**Results for point defects in crystals that contain tantalum: calculated gap between filled and empty levels and change in volume per atom**

For each of 7 point defects in crystals that contain tantalum, the gap between filled and empty levels and change in volume per atom given in the table were obtained from PBEsol calculations carried out with the unnamed plane-wave code.

```
crystal    crystal structure                      defect  gap between filled and empty levels (eV)  change in volume (%)
K3TaO8                 I-42m  Cs-doped, cell of 24 atoms                                       3.3                   4.2
ScTaO4                  P2/c  Bi-doped, cell of 24 atoms                                       2.2                   2.1
Li7TaO6                   R3  Zn-doped, cell of 28 atoms                                       0.2                   3.8
Ta3NbN4O4                 Cm  Mo-doped, cell of 48 atoms                                       0.1                  −0.3
LiTaO3                   R3c                    12.5% Te                                       0.0                   0.6
TaNbP2                  Imm2                    11.1% Ti                                       0.0                  −0.1
TaNbN2                    Cm  Mo-doped, cell of 32 atoms                                       0.0                  −0.5
```

Taking separately the 3 crystals that contain niobium, one finds a mean gap between filled and empty levels of 0.0 eV for them and of 1.4 eV for the rest. A positive relation between change in volume per atom and gap between filled and empty levels is apparent. Crystals whose change in volume per atom is larger generally have a larger gap between filled and empty levels, though not in every case. An exception is LiTaO3 with 12.5% Te. Its change in volume per atom (0.6 %) is larger than that of Mo-doped Ta3NbN4O4 (−0.3 %), yet its gap between filled and empty levels, 0.0 eV, is smaller than the 0.1 eV of Mo-doped Ta3NbN4O4.